The table below lists the elastic constant C33 and Young's modulus of 16 crystals that contain selenium, all calculated with MACE-MPA-0 in MACE 0.3.16.

```
crystal               C33 (GPa)  Young's modulus (GPa)
Hg2Sn2Te3Se (P4/mmm)       59.6                     41
CdPb6Se7 (R-3m)            65.9                     47
GaInBi2Se6 (P-6m2)         68.0                     26
Ba2ZrSnSe6 (P4/mmm)        68.7                     33
Zn4TeSe2S (I-42m)          70.3                     67
LuTlSeS (R3m)              77.6                     64
Mg3Cd2Se2S3 (R3m)          80.3                     44
La2CoNiSe6 (R-3)           84.2                     49
Pb4Te2SeS (P4/mmm)         89.2                     53
LiInSe (P4/mmm)            95.7                     19
Mg2Zn3Se4S (R3m)           96.8                     58
Ge4SeS7 (R3m)             120.4                     79
Li2ZnSeO (P4/mmm)         138.7                    104
Ni5CuSe6 (R-3)            157.0                     56
La2SeO2 (P-3m1)           161.8                    111
LuTiSeO6 (P312)           190.0                    159
```

The Young's modulus ranges from 19 GPa for LiInSe up to 159 GPa for LuTiSeO6. Crystals with a higher Young's modulus mostly have a higher elastic constant C33 as well. One exception: CdPb6Se7 has a higher Young's modulus than LiInSe (47 GPa against 19 GPa), while its elastic constant C33 is lower (65.9 GPa against 95.7 GPa).